## Calculated surface energy and density of states near the Fermi level of films that contain boron

For 11 films that contain boron, the surface energy and density of states near the Fermi level below were calculated with r2SCAN in the unnamed plane-wave code.

| crystal | crystal structure | film | surface energy (J/m²) | DOS within 0.2 eV of the Fermi level (states/eV per atom) |
|---|---|---|---|---|
| Ga2InB2Sb5(11-20) | R3m | 6.1 Å | 0.3 | 0.119 |
| NbB2(10-11) | P6/mmm | 12.5 Å | 1.8 | 0.253 |
| Lu2AlGaB8(010) | Amm2 | 9.2 Å | 2.8 | 0.328 |
| VB2(10-11) | P6/mmm | 7.8 Å | 2.2 | 0.332 |
| Co2MoB4(001) | Immm | 12.3 Å | 2.5 | 0.363 |
| ScNbB2(100) | Pmn2_1 | 7.9 Å | 2.5 | 0.364 |
| TiB2(11-20) | P6/mmm | 9.1 Å | 4.2 | 0.438 |
| MoB2(11-20) | P6/mmm | 9.1 Å | 2.2 | 0.452 |
| LuNi2B2C(100) | I4/mmm | 5.2 Å | 2.5 | 0.541 |
| VCoB2(100) | I-4m2 | 7.4 Å | 3.9 | 0.619 |
| ZrCoBC(100) | P4/nmm | 5.0 Å | 3.1 | 0.629 |

Where the surface energy is higher, the density of states near the Fermi level tends to be higher as well. An exception: Lu2AlGaB8(010) has a higher surface energy than MoB2(11-20) (2.8 J/m² against 2.2 J/m²), and still its density of states near the Fermi level of 0.328 states/eV per atom is lower than that of MoB2(11-20), 0.452 states/eV per atom. TiB2(11-20) has the highest surface energy in the table, 4.2 J/m². Ga2InB2Sb5(11-20) has the lowest surface energy, 0.3 J/m².